# Crystals of space group P6_3/mmc: mean nearest-neighbour distance, shear modulus and bulk modulus

The table lists mean nearest-neighbour distance, shear modulus and bulk modulus for 6 crystals of space group P6_3/mmc. All values were calculated with MEAM in LAMMPS.

| crystal | mean nearest-neighbour distance (Å) | shear modulus (GPa) | bulk modulus (GPa) |
|---|---|---|---|
| C | 1.5202 | 298.8 | 444 |
| Ni3Pd | 2.5405 | 77.7 | 187 |
| Ni2Pd | 2.4529 | 54.1 | 175 |
| Si | 2.3490 | 86.9 | 101 |
| Al | 2.8445 | 31.0 | 79 |
| LiMg2 | 3.0019 | 9.5 | 25 |

As a rule, a higher shear modulus goes with a smaller mean nearest-neighbour distance. Some crystals may not follow it. Not every crystal fits. Ni3Pd has a higher shear modulus than Ni2Pd (77.7 GPa against 54.1 GPa), but a larger mean nearest-neighbour distance (2.5405 Å against 2.4529 Å). Mean nearest-neighbour distance spans from 1.5202 Å for C to 3.0019 Å for LiMg2. So LiMg2 has the largest mean nearest-neighbour distance and C the smallest mean nearest-neighbour distance.